The following 12 films with (110) faces are listed with their work function and density of states near the Fermi level, as calculated with PBEsol in the program Quantum ESPRESSO. The geometries come from an earlier relaxation with PBE.

```
crystal      crystal structure                     film  work function (eV)  DOS within 0.2 eV of the Fermi level (states/eV per atom)
Au2Pd7(110)                  –  12 Å, Au at the surface                 5.3                                                        1.7
V(110)                     bcc                   10.6 Å                 4.9                                                        1.7
MnNi(110)               P4/mmm                   12.5 Å                 4.7                                                        0.6
Ni4Mo(110)                I4/m                    8.1 Å                 4.7                                                        1.3
Nb(110)                      –  12 Å, Nb at the surface                 4.6                                                        1.4
TaC(110)             rock salt                    4.8 Å                 4.3                                                        0.7
Al6Co(110)                Immm                   11.3 Å                 4.3                                                        0.5
In(110)                    bcc                   21.5 Å                 3.9                                                        0.5
TiN(110)             rock salt                    6.0 Å                 3.4                                                        0.5
NaBi(110)               P4/mmm                    4.9 Å                 3.0                                                        0.3
ZrN(110)             rock salt                   16.3 Å                 2.9                                                        0.4
K(110)                     bcc                   14.9 Å                 2.4                                                        0.9
```

The density of states near the Fermi level generally follows the work function. A larger work function usually comes with a higher density of states near the Fermi level, though not in every case. One counterexample is Al6Co(110), whose work function of 4.3 eV is larger than that of K(110) (2.4 eV), although its density of states near the Fermi level, 0.5 states/eV per atom, is lower than the 0.9 states/eV per atom of K(110).